# Notes on band gap, density and lattice parameter a of crystals of space group Cmmm that contain tin

This table holds the band gap, density and lattice parameter a of 6 crystals of space group Cmmm that contain tin, calculated with rev-vdW-DF2 in CP2K 2026.2.

| crystal | band gap (eV) | density (g/cm³) | a (Å) |
|---|---|---|---|
| Li7Sn2 | 0.000 | 2.896 | 9.971 |
| SnBrCl | 1.775 | 3.691 | 9.408 |
| ZrSnSe4 | 0.000 | 5.212 | 9.037 |
| HfSnO4 | 2.168 | 7.940 | 6.821 |
| GeSn3O8 | 0.350 | 6.441 | 6.681 |
| Sn8Pb2Te8SeS | 0.000 | 6.301 | 6.380 |

As a rule in this table, a larger lattice parameter a goes together with a lower density. HfSnO4 and Sn8Pb2Te8SeS go against this. HfSnO4 has the larger lattice parameter a of the two, 6.821 Å compared with 6.380 Å, but its density, 7.940 g/cm³, is higher than the 6.301 g/cm³ of Sn8Pb2Te8SeS. Li7Sn2 has the largest lattice parameter a in the table, 9.971 Å, and Sn8Pb2Te8SeS has the smallest lattice parameter a, 6.380 Å.